### Exercise: density, band gap and Young's modulus for a set of crystals that contain zinc

The table below listed the density, band gap and Young's modulus of 16 crystals that contain zinc, all calculated with r2SCAN in the unnamed plane-wave code.

| crystal | structure | density (g/cm³) | band gap (eV) | Young's modulus (GPa) |
|---|---|---|---|---|
| MgZnSi4O10 | Amm2 | 3.9 | 4.68 | 237 |
| TiZnCu2S4 | I-42m | 4.1 | 0.77 | 65 |
| ZnGeP2 | P-4m2 | 4.2 | 0.45 | 136 |
| Zn3Sb2P4 | P-43m | 4.4 | 0.00 | 15 |
| ZnGa2CdCu2S6 | P1 | 4.5 | 0.81 | 85 |
| ZnAlGaSiAs4 | I-4 | 4.6 | 1.60 | 117 |
| LiZnAs | half-Heusler | 4.7 | 1.22 | 112 |
| ZnCdSn2As2P2 | P1 | 5.1 | 0.53 | 85 |
| ZnTe | R3m | 5.6 | 1.81 | 64 |
| ZnCdO2 | P-4m2 | 6.3 | 0.37 | 71 |
| ZnHg2S3 | Imm2 | 6.6 | 0.50 | 54 |
| HfZn3Al2Ga | C2/m | 6.6 | 0.00 | 135 |
| ZnHg3Se4 | Cm | 7.4 | 0.00 | 43 |
| Zn2AlCu5 | I4/mmm | 8.1 | 0.00 | 129 |
| Ac2ZnSn | Heusler | 8.2 | 0.00 | 48 |
| ZnFeCo2 | Heusler | 8.7 | 0.00 | 189 |

Comparing the columns for band gap and Young's modulus revealed no clear tendency in either direction. In this set, the Young's modulus ranged from 15 GPa for Zn3Sb2P4 to 237 GPa for MgZnSi4O10.